## Crystals that contain zinc: calculated mean nearest-neighbour distance, band gap and density

The following table gives the mean nearest-neighbour distance, band gap and density of 9 crystals that contain zinc, as calculated with PBE0+SOC in the unnamed code.

| crystal | structure | mean nearest-neighbour distance (Å) | band gap (eV) | density (g/cm³) |
|---|---|---|---|---|
| Mg2Zn3SeS4 | I-4m2 | 2.397 | 4.1 | 3.473 |
| Zn3Cd2SeS4 | I-4m2 | 2.426 | 2.9 | 4.623 |
| TiZn2PbO6 | R3 | 1.960 | 4.2 | 7.181 |
| Zn3Hg2SeS4 | I-4m2 | 2.428 | 1.9 | 5.899 |
| HfTiZn2O6 | R3 | 1.956 | 5.6 | 6.936 |
| TiZn2GeO6 | R3 | 1.892 | 5.2 | 5.875 |
| Zn3Be2SeS4 | I-4m2 | 2.251 | 4.5 | 3.859 |
| TiZn2SnO6 | R3 | 1.951 | 5.3 | 6.113 |
| ZrTiZn2O6 | R3 | 1.956 | 5.7 | 5.572 |

In most cases, a larger mean nearest-neighbour distance was accompanied by a smaller band gap. This did not hold for ZrTiZn2O6 and TiZn2GeO6. The mean nearest-neighbour distance of ZrTiZn2O6, 1.956 Å, exceeded that of TiZn2GeO6, 1.892 Å, but the band gap of ZrTiZn2O6 was larger, at 5.7 eV against 5.2 eV. The mean nearest-neighbour distance increased steadily down the group in the series TiZn2GeO6 1.892 Å, TiZn2SnO6 1.951 Å, TiZn2PbO6 1.960 Å. The largest mean nearest-neighbour distance in the table was found for Zn3Hg2SeS4 (2.428 Å), the smallest for TiZn2GeO6 (1.892 Å).